Calculated reflectance at 589 nm, median optical transition energy and refractive index at 193 nm of crystals of three elements

Using VASP at the r2SCAN level, we obtain the reflectance at 589 nm, median optical transition energy and refractive index at 193 nm of 6 crystals of three elements, listed in the table. We take the crystal structures as relaxed with PBEsol and do not relax them again.

| crystal | structure | reflectance at 589 nm (%) | median optical transition energy (eV) | refractive index at 193 nm |
|---|---|---|---|---|
| LuYO3 | Pnma | 12.3 | 9.26 | 2.873 |
| LaLuO3 | Pnma | 13.2 | 9.01 | 2.521 |
| KHS | Pmc2_1 | 5.3 | 8.91 | 1.989 |
| NaHS | Pmc2_1 | 6.7 | 8.24 | 2.199 |
| CuInS2 | I-42d | 29.2 | 4.28 | 2.301 |
| Ge4Te3Se | Pm | 68.0 | 1.39 | 1.418 |

The table shows a tendency for the refractive index at 193 nm to increase with the median optical transition energy. A case that does not fit is the comparison of KHS (median optical transition energy 8.91 eV, refractive index at 193 nm 1.989) with CuInS2 (median optical transition energy 4.28 eV, refractive index at 193 nm 2.301), where the higher median optical transition energy is accompanied by a lower refractive index at 193 nm. Among the crystals, LuYO3 reaches the highest median optical transition energy with 9.26 eV, while Ge4Te3Se shows the lowest median optical transition energy with 1.39 eV.